# Computed density, mean nearest-neighbour distance and maximum zone-centre phonon frequency without LO shift of crystals of two elements

For 10 crystals of two elements I calculated the density, mean nearest-neighbour distance and maximum zone-centre phonon frequency without LO shift with HSE06, running the calculations in the unnamed code. The results are in the table that follows. The column for mean atomic mass needs no calculation. It follows from the formula of each crystal.

| crystal | structure | density (g/cm³) | mean nearest-neighbour distance (Å) | max. phonon at Γ, no LO shift (cm⁻¹) | mean atomic mass (u) |
|---|---|---|---|---|---|
| BaC2 | C2/m | 3.8 | 1.82 | 1932.7 | 53.8 |
| WO3 | P4/nmm | 6.9 | 1.81 | 1077.9 | 58.0 |
| WO3 | P6/mmm | 6.5 | 1.89 | 1011.2 | 58.0 |
| SiC | R3m | 3.2 | 1.88 | 978.9 | 20.0 |
| MnO | wurtzite | 4.3 | 2.07 | 467.9 | 35.5 |
| RuSi | Pnma | 8.1 | 2.44 | 440.9 | 64.6 |
| Al3Ru2 | P-3m1 | 6.2 | 2.48 | 367.9 | 56.6 |
| ZnS | P6_3mc | 4.1 | 2.35 | 343.3 | 48.7 |
| Al3Pd2 | P-3m1 | 6.1 | 2.54 | 333.8 | 58.8 |
| InNi3 | I4/mmm | 9.6 | 2.57 | 254.9 | 72.7 |

The density ranges from 3.2 g/cm³ for SiC to 9.6 g/cm³ for InNi3. A higher mean atomic mass usually goes with a higher density here. BaC2 and MnO go against this: with 53.8 u against 35.5 u, BaC2 has the higher mean atomic mass, while its density (3.8 g/cm³) is lower than that of MnO (4.3 g/cm³). Although the atoms of BaC2 are heavier than those of MnO, BaC2 is less dense. This follows from its larger volume per atom: 23.3 Å³, compared with 13.7 Å³.